This table collects 19 films with (001) faces. Their mean nearest-neighbour distance and electron affinity were calculated with GPAW 26.7.0 at the PBEsol level.

| crystal | crystal structure | film | mean nearest-neighbour distance (Å) | electron affinity (eV) |
|---|---|---|---|---|
| AgF(001) | rock salt | 9.8 Å | 2.3055 | 6.18 |
| PbF2(001) | P2_12_12_1 | 12.1 Å | 2.2708 | 2.33 |
| SrWO4(001) | I4_1/a | 11.8 Å | 1.9091 | 2.85 |
| Ti3S2O4(001) | – | 7 Å, S at the surface | 2.0127 | 5.82 |
| GeTe(001) | rock salt | 8.5 Å | 2.7669 | 4.10 |
| TiO2(001) | I4_1/amd | 9.6 Å | 1.9314 | 4.78 |
| OsSe2(001) | Pa-3 | 8.9 Å | 2.3911 | 4.56 |
| CsSrBr3(001) | Pnma | 8.1 Å | 3.0558 | 2.21 |
| KClO4(001) | Pnma | 7.3 Å | 1.6850 | 1.76 |
| AlN(001) | rock salt | 10.1 Å | 2.0174 | 1.47 |
| Mg3Ge2O5(001) | – | 10 Å, Ge at the surface | 2.0701 | 3.19 |
| RbFeS2(001) | C2/c | 9.5 Å | 2.4026 | 4.39 |
| Ir2SbAsS2(001) | P2_1 | 11.8 Å | 2.3633 | 4.60 |
| CaSeO4(001) | I4_1/a | 11.6 Å | 1.7847 | 4.12 |
| LiAgCl2(001) | – | 11 Å, Li at the surface | 2.5409 | 3.32 |
| PbSe(001) | rock salt | 15.4 Å | 2.9298 | 3.87 |
| AgCl(001) | rock salt | 16.3 Å | 2.7064 | 4.55 |
| SnO2(001) | Pa-3 | 5.1 Å | 2.0057 | 6.15 |
| SrS(001) | rock salt | 17.9 Å | 2.9666 | 2.26 |

At the upper end of the electron affinity range is AgF(001), with 6.18 eV. At the lower end is AlN(001), with 1.47 eV. The mean nearest-neighbour distance does not follow the electron affinity in any obvious pattern within this set.